### Calculated density, volume per atom and formation energy for crystals of space group P6_3/mmc that contain carbon

We calculate the density, volume per atom and formation energy of 11 crystals of space group P6_3/mmc that contain carbon with r2SCAN, running VASP, and collect the results in this table.

| crystal | density (g/cm³) | volume per atom (Å³) | formation energy (eV/atom) |
|---|---|---|---|
| Ti2Al3C4 | 3.859 | 10.745 | −0.585 |
| TiAl3C3 | 3.583 | 10.914 | −0.437 |
| Ta3Al3C5 | 9.297 | 11.103 | −0.423 |
| PdCN2 | 5.413 | 11.232 | 0.374 |
| Hf2Al3C4 | 7.678 | 11.678 | −0.696 |
| Zr2Al3C4 | 4.796 | 11.980 | −0.675 |
| NbW2C3 | 11.083 | 12.401 | −0.137 |
| Nb4AlC3 | 6.962 | 12.959 | −0.704 |
| Ta3AlC2 | 12.416 | 13.237 | −0.675 |
| Ti3SnC2 | 5.958 | 13.302 | −0.934 |
| Zr2SnC | 7.187 | 18.090 | −0.917 |

Zr2SnC has the largest volume per atom in the table, at 18.090 Å³, and Ti2Al3C4 has the smallest, at 10.745 Å³. Crystals with a higher formation energy mostly have a smaller volume per atom. Compare PdCN2 with Ti2Al3C4: PdCN2 has a higher formation energy (0.374 eV/atom against −0.585 eV/atom), and still its volume per atom is larger (11.232 Å³ against 10.745 Å³). The series Ti2Al3C4 10.745 Å³, Zr2Al3C4 11.980 Å³, Hf2Al3C4 11.678 Å³, in which one element descends its group, shows no consistent rise or fall in the volume per atom.